### The distance to the site's neighbours and maximum gap near the Fermi level of point defects in crystals that contain aluminium

Calculated distance to the site's neighbours and maximum gap near the Fermi level are given for 13 point defects in crystals that contain aluminium. The calculations were done with r2SCAN in the unnamed plane-wave code.

```
crystal,crystal structure,defect,mean distance to neighbours (Å),max. gap near the Fermi level (eV)
AlAs,wurtzite,"Te-doped, cell of 48 atoms",2.69,2.026
Zn3Al2Se6,R3,"Cd-doped, cell of 44 atoms",2.63,2.346
AlAgSnTe4,I-4,"Si-doped, cell of 35 atoms",2.54,0.811
Zn2AlCuS4,I-42m,"Ti-doped, cell of 40 atoms",2.36,0.780
AlP,zinc blende,12.5% Br,2.98,0.982
ZnAl2Se4,I-4,25% Ge,2.54,1.107
GaAlP2,P3m1,"Hg-doped, cell of 36 atoms",2.52,1.667
Al2Ga2SnO8,C2/m,4.17% Cl,2.42,3.247
CaAl2O4,P2_1/m,"Sr-doped, cell of 28 atoms",2.49,5.582
Al2PN,R3m,"Si-doped, cell of 52 atoms",1.79,0.499
ZnAlGaSe4,I-4,"Cd-doped, cell of 35 atoms",2.62,2.453
AlAgS2,P3m1,5.56% Se,2.49,2.225
Al8SbAs7,C2,3.57% Sn,2.64,1.006
```

Of all entries, the maximum gap near the Fermi level of Sr-doped CaAl2O4 is largest (5.582 eV). That of Si-doped Al2PN is smallest (0.499 eV). No clear tendency links the distance to the site's neighbours to the maximum gap near the Fermi level in these data. Compare Hg-doped GaAlP2 and Sr-doped CaAl2O4. Their distance to the site's neighbours is close (2.52 Å, 2.49 Å). Their maximum gap near the Fermi level clearly differs (1.667 eV, 5.582 eV).